## Computed band gaps for crystals of space group I-4m2

We calculate the band gaps of 10 crystals of space group I-4m2 with B3LYP, using VASP 6.6.1, and collect the results in the table below. The calculations start from structures relaxed with PBE. The calculations do not produce the mean atomic mass, which follows from the chemical formula.

```
crystal,mean atomic mass (u),band gap (eV)
Ga3Sb2P,80.6,0.90
Sc2GeTe4,96.1,1.37
ZnCdTeSe,96.1,1.42
Zn4PbS5,62.9,2.31
Al5As2P3,37.8,2.81
Mg3Te2S,60.0,3.33
HfTiO4,48.4,3.96
LaTi2TaO8,45.3,4.24
LaTaSi2O8,42.0,4.78
LaTaGe2O8,49.4,4.93
```

The largest band gap belongs to LaTaGe2O8, with 4.93 eV. At the other end, the band gap of Ga3Sb2P is smallest, with 0.90 eV. The mean atomic mass mostly decreases as the band gap increases: a larger band gap usually comes with a lower mean atomic mass.

The tendency does not hold for LaTaGe2O8 and Al5As2P3. With a band gap of 4.93 eV, LaTaGe2O8 exceeds Al5As2P3 (2.81 eV) in this respect, but its mean atomic mass of 49.4 u is higher than that of Al5As2P3, which is 37.8 u. Averaged over the 4 crystals that contain oxygen, the band gap is 4.48 eV, compared with 2.02 eV for the rest. These calculations leave open whether all the crystals can be made, since some of them are known only from theory.